Computed band gap on the k-point mesh, maximum atomic spin moment and volume per atom of crystals that contain thallium

We calculate the band gap on the k-point mesh, maximum atomic spin moment and volume per atom of 9 crystals that contain thallium with PBE+U in VASP and collect the values in the table below. A gap below 0.1 eV counts as zero.

\begin{tabular}{lrrrr}
\hline
crystal & structure & gap on the k-point mesh (eV) & max. spin moment of an atom (μB) & volume per atom (Å³) \\
\hline
Gd2Lu3Tl3 & P6\_3/mcm & 0.0 & 7.02 & 28.85 \\
CaGd2Tl2Cu13 & R-3m & 0.0 & 6.98 & 16.29 \\
Gd2Tl3Au6 & R-3c & 0.0 & 6.93 & 23.84 \\
ZrMnTlF7 & Cmcm & 4.7 & 4.69 & 15.87 \\
Na2Tl2Fe2O7 & P-3m1 & 0.0 & 3.22 & 16.70 \\
SrCr2TlF11 & I4/m & 1.8 & 2.93 & 13.09 \\
Tl2NiSi2O6 & Fdd2 & 3.1 & 1.80 & 16.07 \\
TlNiSnO4 & P-3m1 & 0.4 & 1.79 & 15.45 \\
ScV2Tl3O8 & P-3m1 & 2.2 & 0.00 & 16.26 \\
\hline
\end{tabular}

A larger volume per atom tends to go with a smaller band gap on the k-point mesh. Compare ZrMnTlF7 with SrCr2TlF11: ZrMnTlF7 has the larger volume per atom (15.87 Å³ versus 13.09 Å³) but the larger band gap on the k-point mesh (4.7 eV versus 1.8 eV). The tendency fails again for Tl2NiSi2O6 against TlNiSnO4. With 16.07 Å³, Tl2NiSi2O6 has a larger volume per atom than TlNiSnO4 with 15.45 Å³, while its band gap on the k-point mesh, 3.1 eV, is larger than the 0.4 eV of TlNiSnO4. CaGd2Tl2Cu13 and Tl2NiSi2O6 have nearly the same volume per atom (16.29 Å³ and 16.07 Å³) but clearly different band gaps on the k-point mesh (0.0 eV and 3.1 eV).